### Minimum optical phonon frequency and formation energy calculated for crystals that contain indium

The following table gathers 20 crystals that contain indium. For each of them, the minimum optical phonon frequency and formation energy were obtained by calculation with PET-OMAD-S in UPET 0.3.1.

```
crystal      structure  min. optical phonon at Γ (cm⁻¹)  formation energy (eV/atom)
AlIn4Sb5           R3m                            26.80                      −0.075
AlIn6Sb7           R3m                            21.03                      −0.075
Ga2In3SbN6        P3m1                           −31.69                       0.016
Al2In2Sb3N         R3m                          −157.77                       0.094
Ga5InAs6          P3m1                            32.03                      −0.273
In3Sb3As2P4         Cm                            20.86                       0.126
Ti6AlInC2       P4/mmm                           130.02                      −0.640
InB5P6              Cm                            79.46                      −0.172
In7BAs8           Pmm2                            34.02                      −0.071
V3In3N8             Pm                            34.47                      −0.329
Al6In             C2/m                            55.18                       0.076
LiInS2           I-42d                            82.32                      −0.949
AlGaIn4P6           Cm                            53.12                      −0.281
Li2InPb         P4/mmm                           −33.75                      −0.297
Ga2InAs3          P3m1                            39.48                      −0.249
ScAl2InN4         Pmm2                          −255.20                      −1.071
In5AsP2N2           Cm                            49.94                      −0.024
ScAlIn2N4         P4mm                          −155.01                      −0.663
Sc2GaInN4         P3m1                            69.14                      −0.999
AlIn4Sb2As3        R3m                            26.84                      −0.154
```

For the crystals at hand, the formation energy does not follow the minimum optical phonon frequency in any recognisable way. Compare Al2In2Sb3N and ScAlIn2N4, whose minimum optical phonon frequency values, −157.77 cm⁻¹ and −155.01 cm⁻¹, nearly coincide. The formation energy is 0.094 eV/atom for Al2In2Sb3N and −0.663 eV/atom for ScAlIn2N4, a clear difference. The formation energy spans a range from −1.071 eV/atom for ScAl2InN4 up to 0.126 eV/atom for In3Sb3As2P4. It is useful to split the table. The 3 crystals that contain scandium average −0.911 eV/atom in formation energy, while the others average −0.193 eV/atom. Negative values among the phonon frequencies above are the customary way of writing imaginary frequencies. When one appears, we conclude that the structure is not stable in this form.